Calculated band gaps of crystals of space group P6_3/mmc

The following table summarises band gaps for 13 crystals of space group P6_3/mmc. The values were computed in Elk 10.4.9 at the PBE level. Prior to these calculations, the structures had been relaxed with PBEsol. Unlike the other values, the mean atomic mass was not calculated but taken from the formula.

| crystal | mean atomic mass (u) | band gap (eV) |
|---|---|---|
| HfTiSi | 84.81 | 0.000 |
| Si | 28.09 | 0.420 |
| Li3As | 23.94 | 0.608 |
| Ti3Pb | 87.70 | 0.000 |
| Li3Sb | 35.65 | 0.453 |
| Li3N | 8.71 | 1.264 |
| C | 12.01 | 3.294 |
| Tl2S | 146.94 | 0.000 |
| Li3P | 12.95 | 0.678 |
| Li3Bi | 57.45 | 0.365 |
| Au | 196.97 | 0.000 |
| PbSe | 143.09 | 1.117 |
| ScN | 29.48 | 0.417 |

The band gap and the mean atomic mass tend to move in opposite directions, a larger band gap usually being accompanied by a lower mean atomic mass. An exception is seen for PbSe and ScN: PbSe has the larger band gap of the two (1.117 eV against 0.417 eV), yet its mean atomic mass is higher (143.09 u against 29.48 u).